Exercise: bulk modulus, Young's modulus and transverse speed of sound for a set of crystals of space group I4/mmm

The bulk modulus, Young's modulus and transverse speed of sound of 17 crystals of space group I4/mmm appear in the table that follows. They come from calculations with EAM, carried out in LAMMPS 22 Jul 2025. The mean atomic mass listed here is fixed by the formula and is not part of the computed data.

```
crystal	bulk modulus (GPa)	Young's modulus (GPa)	transverse speed of sound (km/s)	mean atomic mass (u)
Au3Pt5	143	126.3	1.545	195.8
TaW2	263	313.6	2.555	182.9
CuPt8	280	200.0	1.875	180.5
Au3Pd5	179	109.5	1.617	140.4
TiW2	221	290.9	2.842	138.5
Al2NiPt5	233	179.1	2.046	136.0
WMo2	300	347.3	3.177	125.2
CuPd3	179	135.7	2.094	95.7
TaNi3	219	229.6	2.632	89.3
Cu4Ag5	118	96.1	1.911	88.2
Cu5Ag3	143	131.2	2.264	80.2
Cu8Pt	130	147.9	2.253	78.2
Co2NiCu	168	181.1	2.779	60.0
CoNi8	180	216.3	3.054	58.7
Ni	180	221.9	3.097	58.7
Fe2CoCu	131	110.2	2.208	58.5
Fe2CoNi	140	122.8	2.327	57.3
```

Of all the crystals listed, WMo2 has the highest transverse speed of sound (3.177 km/s) and Au3Pt5 the lowest (1.545 km/s). The Young's modulus and the transverse speed of sound broadly rise together: the crystals with a higher Young's modulus are, for the most part, those with a higher transverse speed of sound. Compare CuPt8 with Fe2CoNi. The Young's modulus of CuPt8 is higher (200.0 GPa against 122.8 GPa), while its transverse speed of sound is lower (1.875 km/s against 2.327 km/s). Likewise, TaW2 has a higher Young's modulus than CoNi8 (313.6 GPa and 216.3 GPa respectively), while its transverse speed of sound is lower (2.555 km/s and 3.054 km/s). The Young's modulus hardly distinguishes Al2NiPt5 (179.1 GPa) from Co2NiCu (181.1 GPa), yet their transverse speeds of sound differ markedly, at 2.046 km/s and 2.779 km/s.